### Point defects in crystals that contain tin and their calculated distance to the site's neighbours and change in volume per atom

Here we collect 9 point defects in crystals that contain tin together with their distance to the site's neighbours and change in volume per atom. Every value was calculated with r2SCAN+D3(BJ), using VASP.

```
crystal    crystal structure                      defect  mean distance to neighbours (Å)  change in volume (%)
SnC7                   P-43m  Al-doped, cell of 32 atoms                           1.8166                 -3.45
ZnSn7O8                 Pmm2                     12.5% N                           2.1907                 -2.81
TiSnTe2S2               P3m1  Ga-doped, cell of 24 atoms                           2.4062                 -2.19
HfSnSe4                P-3m1  Ga-doped, cell of 36 atoms                           2.6138                 -1.67
SnSe2              CdI2 type  Ca-doped, cell of 27 atoms                           2.8647                 -1.66
SnS2               CdI2 type   N-doped, cell of 27 atoms                           2.1994                 -1.10
TiSnSe4                 P3m1  Sb-doped, cell of 24 atoms                           2.8287                 -0.22
Sn4Se5S3                  Pm  Bi-doped, cell of 24 atoms                           3.0005                  0.86
Sn2SeS3                 P3m1                     16.7% I                           3.0896                  6.36
```

The change in volume per atom is largest for Sn2SeS3 with 16.7% I, at 6.36 %, and smallest for Al-doped SnC7, at -3.45 %. There is a tendency for the distance to the site's neighbours and the change in volume per atom to rise together: crystals with a larger distance to the site's neighbours usually have a larger change in volume per atom.

Ga-doped HfSnSe4 and N-doped SnS2 go against this. Although Ga-doped HfSnSe4 has the larger distance to the site's neighbours of the two (2.6138 Å and 2.1994 Å), its change in volume per atom of -1.67 % is smaller than the -1.10 % of N-doped SnS2. If we take the 5 crystals that contain selenium, their change in volume per atom averages 0.73 %. For the rest of the table the average is -2.39 %.